# Crystals of four elements, calculated elastic constant C33, elastic constant C12 and maximum zone-centre phonon frequency without LO shift

Values of elastic constant C33, elastic constant C12 and maximum zone-centre phonon frequency without LO shift are given for 9 crystals of four elements. All were obtained from LDA calculations performed with GPAW.

| crystal | structure | C33 (GPa) | C12 (GPa) | max. phonon at Γ, no LO shift (cm⁻¹) |
|---|---|---|---|---|
| Na2MgZnAs2 | P-4m2 | 76.6 | 12.51 | 313.5 |
| In4SbAs2P | P-42m | 82.2 | 46.90 | 294.1 |
| CdHgSeS | R3m | 95.9 | 51.23 | 259.8 |
| NaTi2BiO6 | P4mm | 97.6 | 81.10 | 814.5 |
| Al4SbAs2P | P-42m | 109.0 | 55.16 | 394.3 |
| CaZrAl2Pb2 | I4mm | 113.0 | 63.86 | 292.1 |
| GaCu2BSe4 | I-4 | 127.7 | 72.69 | 552.5 |
| CrAgTeSe | R3m | 168.1 | 38.48 | 258.1 |
| ScAlInN3 | P3m1 | 463.0 | 143.17 | 679.7 |

In general, the elastic constant C12 is higher where the maximum zone-centre phonon frequency without LO shift is higher. Contrary to this tendency, the elastic constant C12 of Na2MgZnAs2 (12.51 GPa) is lower than that of CdHgSeS (51.23 GPa), even though the maximum zone-centre phonon frequency without LO shift of Na2MgZnAs2 (313.5 cm⁻¹) is higher than that of CdHgSeS (259.8 cm⁻¹). The maximum zone-centre phonon frequency without LO shift is highest for NaTi2BiO6, at 814.5 cm⁻¹, and lowest for CrAgTeSe, at 258.1 cm⁻¹.